### Crystals that contain aluminium and their basal-plane Drude plasma energy and mean nearest-neighbour distance

The table lists the basal-plane Drude plasma energy and mean nearest-neighbour distance of 10 crystals that contain aluminium. All values were calculated with PBEsol in the unnamed code.

| crystal | basal-plane Drude plasma energy (eV) | mean nearest-neighbour distance (Å) |
|---|---|---|
| AlAg (P4/nmm) | 8.892 | 2.7840 |
| Al2PtRh (P4/mmm) | 7.122 | 2.6057 |
| AlRh (NiAs type) | 5.940 | 2.5602 |
| Ta2AlCu (P4/mmm) | 5.542 | 2.7458 |
| Li3Al2 (R-3m) | 5.452 | 2.7148 |
| Al3CuPtRh (P4mm) | 5.361 | 2.5849 |
| TiAl2Rh (P-6m2) | 5.110 | 2.6052 |
| TiAl3Ni2 (P4/mmm) | 4.602 | 2.5298 |
| TiAlCoCu (P4mm) | 4.421 | 2.4948 |
| TaAl3Rh2 (P4mm) | 2.719 | 2.5624 |

As a rule, a larger mean nearest-neighbour distance goes with a higher basal-plane Drude plasma energy in this table. The tendency does not hold for TiAl2Rh and AlRh. The mean nearest-neighbour distance of TiAl2Rh is 2.6052 Å, that of AlRh is 2.5602 Å. The basal-plane Drude plasma energy of TiAl2Rh is 5.110 eV, that of AlRh is 5.940 eV, so it is lower for TiAl2Rh. Ta2AlCu and Al2PtRh also depart from the tendency: Ta2AlCu has the larger mean nearest-neighbour distance (2.7458 Å against 2.6057 Å), yet its basal-plane Drude plasma energy is lower (5.542 eV against 7.122 eV). AlRh (2.5602 Å) and TaAl3Rh2 (2.5624 Å) are close in mean nearest-neighbour distance. In basal-plane Drude plasma energy they are far apart, at 5.940 eV and 2.719 eV. The highest basal-plane Drude plasma energy in the table belongs to AlAg, at 8.892 eV. The lowest belongs to TaAl3Rh2, at 2.719 eV.